Computed estimated Vickers hardness, elastic constant C13 and lattice parameter c of selected crystals of space group I-42m

Listed are 6 crystals of space group I-42m together with their estimated Vickers hardness, elastic constant C13 and lattice parameter c. The values were calculated in Quantum ESPRESSO with PBEsol.

```json
[
  {"crystal": "Al2GaBN4", "estimated Vickers hardness (GPa)": 22, "C13 (GPa)": 171.20, "c (Å)": 8.319},
  {"crystal": "GaAl3N4", "estimated Vickers hardness (GPa)": 17, "C13 (GPa)": 155.19, "c (Å)": 8.811},
  {"crystal": "B4AsP3", "estimated Vickers hardness (GPa)": 23, "C13 (GPa)": 79.57, "c (Å)": 9.164},
  {"crystal": "InB3P4", "estimated Vickers hardness (GPa)": 14, "C13 (GPa)": 79.87, "c (Å)": 9.616},
  {"crystal": "Al3InP4", "estimated Vickers hardness (GPa)": 6, "C13 (GPa)": 63.00, "c (Å)": 11.110},
  {"crystal": "Al4Sb3As", "estimated Vickers hardness (GPa)": 5, "C13 (GPa)": 43.42, "c (Å)": 12.053}
]
```

Among the crystals listed, B4AsP3 has the highest estimated Vickers hardness, at 23 GPa, and Al4Sb3As the lowest, at 5 GPa. The lattice parameter c and the estimated Vickers hardness tend to move in opposite directions: where the lattice parameter c is larger, the estimated Vickers hardness is mostly lower. An exception is B4AsP3 compared with Al2GaBN4: its lattice parameter c is larger, 9.164 Å against 8.319 Å, yet its estimated Vickers hardness, 23 GPa, is higher than the 22 GPa of Al2GaBN4. The 3 crystals that contain boron have a mean estimated Vickers hardness of 20 GPa, against 9 GPa for the remaining entries.